## Defect formation energy and maximum shift of a host atom across point defects in crystals that contain tin

This entry collects the defect formation energy and maximum shift of a host atom of 14 point defects in crystals that contain tin. All values come from r2SCAN calculations run in the unnamed plane-wave code.

```
crystal,crystal structure,defect,defect formation energy (eV),max. shift of a host atom (Å)
Si9Sn,R3m,"Sn-on-Si antisite (site 9 of 9), cell of 30 atoms",-0.3,0.17
SiGe5Sn2,R3m,"Si-on-Ge antisite (site 2 of 5), cell of 32 atoms",0.1,0.03
Cu3Sn,P6_3/mmc,"Cu vacancy, cell of 23 atoms",0.4,0.10
Si4Ge3Sn4C5,Pm,"Ge-on-Si antisite (site 2 of 4), cell of 32 atoms",0.7,0.09
TaSn2,I4/mcm,"Sn-on-Ta antisite, cell of 24 atoms",0.9,0.19
Cd3Cu2Sn3O8,C2,"Cd-on-Sn antisite (site 1 of 2), cell of 32 atoms",1.1,0.49
Pd5GeSn,P4/mmm,"Pd vacancy (11-fold site), cell of 27 atoms",1.4,0.08
Ge2SnO6,C2,"Ge interstitial, cell of 37 atoms",1.8,1.54
Ag5SnPbO6,P312,"O vacancy, cell of 25 atoms",1.9,0.43
MgSn2Pb2Se5,Imm2,"Se vacancy (next to 4 Pb and 2 Sn), cell of 29 atoms",2.2,0.32
MgSnO2,P2_1/m,"Sn interstitial, cell of 33 atoms",2.8,1.78
Zr2SnC,P6_3/mmc,"C vacancy, cell of 31 atoms",3.4,0.08
Zn2SnO4,spinel,"Zn-on-Sn antisite, cell of 28 atoms",3.5,0.05
TaSnS2,P6_3/mmc,"Ta vacancy, cell of 31 atoms",4.6,0.12
```

Plotted against each other, the maximum shift of a host atom and the defect formation energy of these crystals scatter without a clear trend. The largest maximum shift of a host atom in the set belongs to the Sn interstitial in MgSnO2 (1.78 Å), and the smallest belongs to the Si-on-Ge antisite in SiGe5Sn2 (0.03 Å). The 5 crystals that contain oxygen have a mean maximum shift of a host atom of 0.86 Å, while the remaining ones average 0.13 Å.